### Calculated maximum shift of a host atom and maximum gap near the Fermi level for point defects in crystals that contain phosphorus

For 13 point defects in crystals that contain phosphorus, I give the maximum shift of a host atom and maximum gap near the Fermi level below. These are calculated values, obtained with PBEsol as implemented in the unnamed plane-wave code.

| crystal | crystal structure | defect | max. shift of a host atom (Å) | max. gap near the Fermi level (eV) |
|---|---|---|---|---|
| Al6Sb3AsP2 | Pmm2 | Al vacancy (site 6 of 6), cell of 47 atoms | 0.5 | 0.312 |
| Ga5As4P | Imm2 | Ga-on-As antisite (site 1 of 2), cell of 30 atoms | 0.1 | 0.255 |
| AlInP2 | P3m1 | In interstitial, cell of 37 atoms | 0.2 | 0.859 |
| Na4Mg4Sb3P | Cm | Sb-on-P antisite, cell of 48 atoms | 0.2 | 0.510 |
| Al4GaAsP4 | R3m | As-on-Ga antisite, cell of 70 atoms | 0.1 | 0.592 |
| In3AsP2 | Imm2 | P-on-In antisite (next to 1 As and 3 P), cell of 30 atoms | 0.2 | 0.271 |
| AlIn2As2P | Imm2 | Al vacancy, cell of 29 atoms | 0.4 | 0.526 |
| Al2SbP | P3m1 | Al interstitial, cell of 37 atoms | 0.2 | 0.284 |
| GaP | wurtzite | Ga interstitial, cell of 37 atoms | 0.1 | 1.074 |
| Al4As3P | Amm2 | P interstitial, cell of 65 atoms | 1.1 | 0.779 |
| AlGa5As3P3 | Pm | As interstitial, cell of 25 atoms | 1.1 | 0.300 |
| Ga3As2P | Imm2 | As-on-Ga antisite (next to 2 As and 2 P), cell of 30 atoms | 0.2 | 0.554 |
| Al5Ga2InAs2P6 | P1 | As-on-P antisite (site 6 of 6), cell of 32 atoms | 0.1 | 1.401 |

Sorting by maximum shift of a host atom does not bring the maximum gap near the Fermi level into any recognisable order. The As-on-P antisite in Al5Ga2InAs2P6 has the largest maximum gap near the Fermi level here (1.401 eV), while the Ga-on-As antisite in Ga5As4P has the smallest (0.255 eV).